The table below lists the surface energy, mean nearest-neighbour distance and minimum direct gap of 17 films with (11-20) faces, as calculated with PBEsol in the unnamed plane-wave code.

\begin{tabular}{lrrrrr}
\hline
crystal & crystal structure & film & surface energy (J/m²) & mean nearest-neighbour distance (Å) & minimum direct gap (eV) \\
\hline
MgZnO2(11-20) & P3m1 & 9.8 Å & 1.233 & 1.926 & 2.073 \\
Li2TaNbO6(11-20) & R-3 & 10.3 Å & 1.097 & 1.888 & 3.144 \\
GeSn5C4(11-20) & R3m & 3.7 Å & 0.954 & 2.117 & 0.751 \\
InCuO2(11-20) & R-3m & 6.6 Å & 0.941 & 1.889 & 0.383 \\
Ga5AsP4(11-20) & R3m & 5.8 Å & 0.880 & 2.347 & 0.490 \\
Al2GaAs3(11-20) & P3m1 & 6.0 Å & 0.817 & 2.442 & 0.438 \\
MgBe2As2(11-20) & P-3m1 & 7.5 Å & 0.805 & 2.317 & 1.062 \\
CaCu2S2(11-20) & P-3m1 & 11.5 Å & 0.683 & 2.368 & 1.213 \\
AlGa2In2As5(11-20) & R3m & 6.2 Å & 0.646 & 2.480 & 0.554 \\
GaAs(11-20) & wurtzite & 6.0 Å & 0.645 & 2.432 & 1.295 \\
AsP(11-20) & R3m & 9.1 Å & 0.624 & 2.304 & 0.151 \\
MgZnSe2(11-20) & R3m & 6.1 Å & 0.467 & 2.430 & 2.271 \\
Mg4Se3S(11-20) & P-6m2 & 4.5 Å & 0.440 & 2.507 & 2.665 \\
GaCdSbSe(11-20) & R3m & 19.4 Å & 0.422 & 2.541 & 0.660 \\
GaInS3(11-20) & R3c & 6.4 Å & 0.400 & 2.322 & 1.324 \\
ZnSe(11-20) & wurtzite & 6.0 Å & 0.393 & 2.387 & 2.319 \\
AgBr(11-20) & wurtzite & 17.4 Å & 0.058 & 2.610 & 1.310 \\
\hline
\end{tabular}

For this set of crystals, knowing the minimum direct gap gives little indication of the surface energy. Separating the 3 crystals that contain zinc from the others gives mean minimum direct gap values of 2.221 eV and 1.103 eV respectively.